Data brief on films that contain antimony: surface energy, mean nearest-neighbour distance and band gap

For 14 films that contain antimony, I give the surface energy, mean nearest-neighbour distance and band gap below. These are calculated values, obtained with PBE as implemented in GPAW.

| crystal | crystal structure | film | surface energy (J/m²) | mean nearest-neighbour distance (Å) | band gap (eV) |
|---|---|---|---|---|---|
| Al4SbAsP2(010) | Cm | 4.1 Å | 0.53 | 2.371 | 1.970 |
| Ga3SbS4(100) | I4/mmm | 13.7 Å | 0.13 | 2.617 | 0.000 |
| Ge2BiSbTe5(010) | Cm | 6.2 Å | 0.08 | 2.794 | 0.844 |
| B2SbP(11-20) | P3m1 | 8.7 Å | 0.81 | 2.005 | 0.368 |
| In2SbAs(100) | Pmn2_1 | 4.5 Å | 0.32 | 2.682 | 1.225 |
| CuSbSe2(010) | Pnma | 6.1 Å | 0.24 | 2.435 | 0.746 |
| NaZnSb(100) | P4/nmm | 11.2 Å | 0.34 | 2.863 | 0.000 |
| Al3Ga2SbAs4(11-20) | R3m | 8.3 Å | 0.56 | 2.492 | 0.991 |
| Ga5Sb2As3(100) | C2 | 14.1 Å | 0.71 | 2.557 | 0.714 |
| MnNiSb(110) | half-Heusler | 10.4 Å | 1.20 | 2.504 | 0.000 |
| AlIn2Sb3(100) | I-4m2 | 9.2 Å | 0.40 | 2.772 | 0.796 |
| InAlSb2(11-20) | P3m1 | 9.1 Å | 0.36 | 2.720 | 1.044 |
| Ga3SbAs2(11-20) | P3m1 | 4.2 Å | 0.38 | 2.481 | 1.311 |
| GaIn2Sb2As(010) | Imm2 | 6.7 Å | 0.44 | 2.702 | 0.000 |

I find no clear link between the mean nearest-neighbour distance and the band gap for these crystals.